# Formation energy and volume per atom of crystals that contain molybdenum

Listed here are 17 crystals that contain molybdenum together with their formation energy and volume per atom. The calculations used PET-OMat-S as implemented in UPET. Unlike the other columns, the mean atomic mass needs no calculation beyond the formula.

```
crystal    structure  mean atomic mass (u)  formation energy (eV/atom)  volume per atom (Å³)
MoB2            R-3m                    39                       -0.44                  9.20
VMoSi4          Cmme                    43                       -0.45                 13.25
VMoS5           I4mm                    44                       -0.21                 30.59
CoMoSi4         R-3m                    45                       -0.24                 14.32
TaNbMoSi6     P222_1                    60                       -0.48                 14.32
FeMoP           Pnma                    61                       -0.61                 12.14
ZrTiMoC        P-6m2                    62                       -0.25                 15.01
WMo5N6         P-3m1                    62                       -0.45                 10.07
Al5RhWMo      P4/mmm                    65                       -0.18                 15.11
TaMo3N4        P-3m1                    66                       -0.60                 10.29
HfMo2N3        P-6m2                    69                       -0.74                 10.71
TiWMoC2          R3m                    70                       -0.28                 11.83
CoMo2       fluorite                    84                        0.64                 15.69
TiMo4           I4/m                    86                       -0.12                 15.76
CoMo3         P4/mmm                    87                        0.16                 14.65
ZrMo       CsCl type                    94                        0.08                 18.61
Co7W3Mo3         R3m                    96                       -0.03                 12.74
```

As a rule, the entries with a larger volume per atom are also those with a higher formation energy. VMoS5 and CoMo3 go against this: VMoS5 has the larger volume per atom of the two (30.59 Å³ against 14.65 Å³), yet its formation energy is lower, -0.21 eV/atom against 0.16 eV/atom.

The volume per atom is largest for VMoS5 and smallest for MoB2, at 30.59 Å³ and 9.20 Å³ respectively. The volume per atom barely separates CoMo2 (15.69 Å³) from TiMo4 (15.76 Å³), whereas the formation energy does: 0.64 eV/atom against -0.12 eV/atom. The 3 crystals that contain nitrogen have a mean volume per atom of 10.36 Å³, the others one of 15.23 Å³.